# Work function, density of states near the Fermi level, mean nearest-neighbour distance and surface energy across films with (010) faces

I ran PBEsol calculations in VASP for 12 films with (010) faces, and the table collects the resulting work function, density of states near the Fermi level, mean nearest-neighbour distance and surface energy.

| crystal | crystal structure | film | work function (eV) | DOS within 0.2 eV of the Fermi level (states/eV per atom) | mean nearest-neighbour distance (Å) | surface energy (J/m²) |
|---|---|---|---|---|---|---|
| W3Mo(010) | P2_1/m | 8.9 Å | 4.9 | 0.743 | 2.66 | 3.4 |
| La2Al6AuPt(010) | Cm | 8.7 Å | 4.0 | 0.657 | 2.64 | 1.4 |
| ZrWSi(010) | Ima2 | 9.4 Å | 3.5 | 0.869 | 2.56 | 2.9 |
| Si2GeSn(010) | Cm | 7.7 Å | 4.5 | 0.362 | 2.50 | 0.8 |
| NiSb2(010) | Pnnm | 9.4 Å | 4.6 | 0.515 | 2.48 | 1.0 |
| PtSi(010) | Pnma | 7.2 Å | 4.9 | 0.373 | 2.37 | 1.7 |
| NiPtSi2(010) | Pmc2_1 | 11.6 Å | 4.8 | 0.501 | 2.31 | 2.3 |
| Ni2SiGe(010) | Pmc2_1 | 11.2 Å | 4.5 | 0.496 | 2.28 | 2.2 |
| Zr3Hf2N5(010) | Immm | 6.8 Å | 2.2 | 0.348 | 2.19 | 1.7 |
| HfTiC(010) | Cmmm | 3.8 Å | 3.8 | 1.113 | 2.14 | 2.7 |
| Ta4VC5(010) | Immm | 4.4 Å | 3.4 | 0.405 | 2.11 | 1.9 |
| HfTi3N2(010) | Amm2 | 13.9 Å | 3.6 | 0.691 | 2.07 | 2.4 |

At the top end of the surface energy column sits W3Mo(010) with 3.4 J/m². At the bottom end sits Si2GeSn(010) with 0.8 J/m². If you compare surface energies and densities of states near the Fermi level, the crystals with the higher surface energies mostly also have the higher densities of states near the Fermi level. An example that does not fit is Ni2SiGe(010) against La2Al6AuPt(010): 2.2 J/m² against 1.4 J/m² in surface energy, but 0.496 states/eV per atom against 0.657 states/eV per atom in density of states near the Fermi level, so the density of states near the Fermi level of Ni2SiGe(010) is lower.